Here are 7 crystals that contain antimony. The columns show formation energies. These are calculated values. The method is LDA, and the program is GPAW 26.7.0. One column is not computed: the mean atomic mass. It is taken from the formula.

| crystal | structure | mean atomic mass (u) | formation energy (eV/atom) |
|---|---|---|---|
| Al2GaIn5Sb8 | Imm2 | 104.5 | -0.11 |
| Na3TaSb2O9 | P-3m1 | 42.5 | -2.22 |
| GaSb7As8 | Pm | 95.1 | 0.00 |
| GaAlSb2 | Ima2 | 85.1 | -0.14 |
| GaAlSb2 | P3m1 | 85.1 | -0.14 |
| In2SbAs | R3m | 106.6 | -0.13 |
| Al3Sb2As | Imm2 | 66.6 | -0.24 |

There is a trend here. Where the mean atomic mass is higher, the formation energy is mostly higher as well. Not every pair fits. In2SbAs has the higher mean atomic mass, 106.6 u compared with 95.1 u for GaSb7As8. Its formation energy, -0.13 eV/atom, is lower than the 0.00 eV/atom of GaSb7As8. Consider the crystals that contain gallium. There are 4 of them. On average their formation energy is -0.10 eV/atom, against -0.86 eV/atom for the others. Among these crystals, GaSb7As8 has the highest formation energy. Na3TaSb2O9 has the lowest one.